The table lists the mean nearest-neighbour distance and density of states near the Fermi level of 8 single layers that contain oxygen, calculated with PBEsol in GPAW 26.7.0.

| crystal | mean nearest-neighbour distance (Å) | DOS within 0.2 eV of the Fermi level (states/eV per atom) |
|---|---|---|
| NbSO | 2.203 | 1.19 |
| MoGeO3 | 1.933 | 0.60 |
| VBrO | 2.138 | 0.80 |
| NbTeO | 2.324 | 1.05 |
| RuO2 | 1.980 | 1.01 |
| NbSeO | 2.247 | 1.20 |
| CuO | 1.932 | 0.44 |
| Mn2GeO2 | 1.889 | 0.49 |

The largest mean nearest-neighbour distance in the table was found for NbTeO, at 2.324 Å, and the smallest for Mn2GeO2, at 1.889 Å. Across the table, the density of states near the Fermi level and the mean nearest-neighbour distance mostly increased together. Against this tendency, the density of states near the Fermi level of NbSO (1.19 states/eV per atom) exceeded that of NbTeO (1.05 states/eV per atom), while the mean nearest-neighbour distance of NbSO, at 2.203 Å, was smaller than that of NbTeO, at 2.324 Å.